This entry covers 15 crystals of two elements. Their net spin moments per atom come from PBE calculations run in Quantum ESPRESSO. The column for the mean atomic mass is taken from the formula rather than from the calculations.

```
crystal  structure  mean atomic mass (u)  net moment per atom (μB)
FeTe     NiAs type                 91.72                     0.000
MnAl4        Im-3m                 32.57                     0.000
Fe2Sb       P4/nmm                 77.82                     0.000
AgIr          R-3m                150.05                     0.215
NiPd     NiAs type                 82.56                     0.536
Ni2Pt         C2/m                104.16                     0.597
CoIr        P4/mmm                125.58                     0.630
MnP           Pnma                 42.96                     0.700
CrF3          R-3c                 27.25                     0.750
MnZn3     P6_3/mmc                 62.77                     0.793
MnAu4         I4/m                168.56                     0.836
FeNi6         C2/m                 58.29                     0.940
Fe4N         P-43m                 47.48                     1.777
Fe2Co3      I4/mmm                 57.70                     2.145
MnPt        P4/mmm                125.01                     2.214
```

No clear link between the net spin moment per atom and the mean atomic mass shows up in these results.